## Table of elastic constant C12, density of states near the Fermi level, elastic constant C44 and transverse speed of sound for crystals that contain oxygen

The table lists elastic constant C12, density of states near the Fermi level, elastic constant C44 and transverse speed of sound for 7 crystals that contain oxygen, calculated with PBEsol in VASP.

```
crystal                    C12 (GPa)  DOS within 0.2 eV of the Fermi level (states/eV per atom)  C44 (GPa)  transverse speed of sound (km/s)
Mg3NiO4 (Pm-3m)                105.8                                                       0.19      121.4                               5.1
Ba2TiMoO6 (Fm-3m)              111.1                                                       0.32      105.2                               4.0
Sr2HfFeO6 (Fm-3m)               96.5                                                       0.37       92.5                               3.9
CdCoO2 (P4/mmm)                169.6                                                       1.12       37.5                               2.3
NiO (zinc blende)              154.9                                                       0.94       36.5                               1.9
FeO (rock salt)                157.8                                                       0.64       33.8                               2.8
ScInO3 (cubic perovskite)       78.0                                                       0.52       21.8                               2.7
```

Of all entries, CdCoO2 has the highest density of states near the Fermi level, 1.12 states/eV per atom, and Mg3NiO4 the lowest density of states near the Fermi level, 0.19 states/eV per atom. A higher transverse speed of sound generally goes with a lower density of states near the Fermi level here, though not in every case. Compare CdCoO2 and NiO. CdCoO2 has a higher transverse speed of sound (2.3 km/s vs 1.9 km/s), but its density of states near the Fermi level is higher: 1.12 states/eV per atom vs 0.94 states/eV per atom.